Crystals of space group P6_3mc and their volume per atom and band gap

The table below covers 7 crystals of space group P6_3mc. The volume per atom and band gap in it were calculated with optB88-vdW, using CP2K 2026.2. Keep in mind that the mean atomic mass comes from the formula, not from the calculations.

| crystal | mean atomic mass (u) | volume per atom (Å³) | band gap (eV) |
|---|---|---|---|
| MoN | 54.98 | 10.20 | 0.0 |
| VAlC2 | 25.49 | 11.82 | 0.7 |
| TiNbAlC | 44.94 | 14.27 | 0.0 |
| Si2GeC | 35.20 | 15.70 | 0.0 |
| SnC | 65.36 | 16.80 | 1.2 |
| HgS | 116.33 | 27.34 | 0.0 |
| ZrTeSe | 99.27 | 29.17 | 0.0 |

The volume per atom spans from 10.20 Å³ for MoN up to 29.17 Å³ for ZrTeSe. So volume per atom and mean atomic mass tend to rise together, and a larger volume per atom generally means a higher mean atomic mass. Against the trend, Si2GeC has a larger volume per atom than MoN, 15.70 Å³ against 10.20 Å³, and a mean atomic mass that is lower, 35.20 u against 54.98 u.